Calculated values of volume per atom and formation energy are given below for 12 crystals that contain tellurium. All were obtained with HSE06 using the unnamed code.

| crystal | volume per atom (Å³) | formation energy (eV/atom) |
|---|---|---|
| In4Cu4TeSe3S4 (P1) | 23.823 | -0.5445 |
| Zn4CdTe4Se (Imm2) | 28.948 | -0.6517 |
| TeO2 (P2_12_12_1) | 16.441 | -0.9389 |
| Hg5Te2Se3 (R3m) | 31.788 | -0.2880 |
| MnCd4Te4Se (R3m) | 33.512 | -0.6474 |
| LiCuHgPbTe4 (I-4) | 32.313 | -0.3678 |
| MgHg3Te4 (P-43m) | 34.944 | -0.4644 |
| Al2Ag2TeSe3 (C2) | 26.239 | -0.6916 |
| Ga2CuAgTe2S2 (C2) | 24.513 | -0.4943 |
| Ga2CuAgTe2SeS (P1) | 25.427 | -0.4908 |
| Mg4CdHg5Te10 (C2) | 34.688 | -0.6098 |
| Mg2CdHgTe4 (P3m1) | 34.585 | -0.7354 |

Of all entries, the volume per atom is largest for MgHg3Te4 (34.944 Å³) and smallest for TeO2 (16.441 Å³). No clear relation between the formation energy and the volume per atom is apparent in this table. The mean volume per atom amounts to 33.664 Å³ among the 5 crystals that contain mercury and to 25.558 Å³ among the rest.